Results for the minimum direct gaps of crystals that contain tellurium

Using GPAW and HSE06@PBE, we determined the minimum direct gaps of 21 crystals that contain tellurium. The table summarizes these results. The geometries were taken from an earlier relaxation with PBE. Values of the mean atomic mass were taken from the formula of each crystal rather than from the calculations.

| crystal | structure | minimum direct gap (eV) | mean atomic mass (u) |
|---|---|---|---|
| TeO3 | Pnma | 2.4 | 44 |
| Zn2BeTeS2 | Imm2 | 2.2 | 55 |
| Mg3Te2Se | P6_3mc | 2.6 | 68 |
| Zn2CdTeS2 | Imm2 | 1.4 | 72 |
| Zn3Te2S | Cm | 1.4 | 81 |
| Y2Te2O | P-6m2 | 1.6 | 90 |
| Mg3Zn2CdTe6 | P3m1 | 1.8 | 90 |
| Ge5Te4S | Cm | 0.9 | 91 |
| Zn2Cd3TeSe4 | Cm | 1.4 | 91 |
| MgZn3Te4 | Pmm2 | 2.1 | 91 |
| Ba3ZnP2Te | P4/mmm | 1.4 | 95 |
| MgZn2CdTe4 | Cm | 1.9 | 97 |
| La4Te3N2 | Pnnm | 1.3 | 107 |
| Ge2SnTe3 | C2/m | 0.6 | 108 |
| MgCd3Te4 | Amm2 | 1.6 | 109 |
| MgZn5Hg2Te8 | P3m1 | 1.0 | 111 |
| Mg2Cd2HgTe5 | P3m1 | 1.0 | 111 |
| Tl6TeO6 | R-3 | 2.4 | 112 |
| CsInTeSe | Fmmm | 2.2 | 114 |
| CsLuTeSe | Pmm2 | 2.3 | 129 |
| LaAuTe2 | R-3m | 1.7 | 148 |

The extremes of the minimum direct gap were 2.6 eV for Mg3Te2Se and 0.6 eV for Ge2SnTe3. We found no systematic connection between the minimum direct gap and the mean atomic mass here. A mean minimum direct gap of 2.1 eV was found for the 4 crystals that contain selenium, and one of 1.6 eV for the rest.